For 9 crystals that contain cobalt, the formation energy and maximum atomic spin moment were calculated with PBEsol using VASP 6.6.1, and the results are collected below. Mean atomic masses follow directly from the formulas and are not calculation results.

```
crystal      structure  formation energy (eV/atom)  mean atomic mass (u)  max. spin moment of an atom (μB)
MgCoF4            Cmmm                     -2.5949                 26.54                             2.684
ZnCoSiO4          Imma                     -1.7355                 30.91                             2.487
TiCoO3             R-3                     -2.1726                 30.96                             2.510
ZnCoO2            P3m1                     -1.0376                 39.08                             2.507
Fe3CoNi           Fmm2                      0.0186                 57.03                             2.547
Co8NiMo           P3m1                      0.0940                 62.61                             1.656
FeCo2WP2        Pmn2_1                     -0.5730                 69.92                             1.727
AlIn3Co2Ni2       I4mm                     -0.1372                 75.84                             0.660
CoRu5            P-3m1                      0.0530                 94.05                             1.089
```

Across the table, a higher mean atomic mass generally occurs with a smaller maximum atomic spin moment. Exceptions exist. One is Fe3CoNi, whose mean atomic mass of 57.03 u is higher than the 30.91 u of ZnCoSiO4, while its maximum atomic spin moment of 2.547 μB is larger than the 2.487 μB of ZnCoSiO4. For the 3 crystals that contain oxygen, the mean maximum atomic spin moment comes to 2.501 μB. The other crystals average 1.727 μB.